Calculated band gap and density, crystals of space group Pnma

The table lists band gap and density for 10 crystals of space group Pnma. We compute all values with r2SCAN in VASP.

| crystal | band gap (eV) | density (g/cm³) |
|---|---|---|
| K2ZrO3 | 4.4 | 3.372 |
| KTaO3 | 2.2 | 5.848 |
| AlSiP3 | 0.5 | 2.772 |
| BaCl2 | 5.6 | 3.901 |
| CuAsTe | 0.0 | 5.953 |
| CaH2 | 3.5 | 1.968 |
| Cr3C | 0.0 | 7.305 |
| Sc2Se3 | 0.5 | 5.091 |
| IrC | 0.0 | 14.755 |
| ZrNiSi | 0.0 | 6.634 |

The band gap and the density tend to move in opposite directions: a larger band gap usually comes with a lower density. Not every pair follows the pattern. For BaCl2 and AlSiP3, the band gaps are 5.6 eV and 0.5 eV, so BaCl2 has the larger band gap, yet the densities are 3.901 g/cm³ and 2.772 g/cm³, and the density of BaCl2 is the higher one.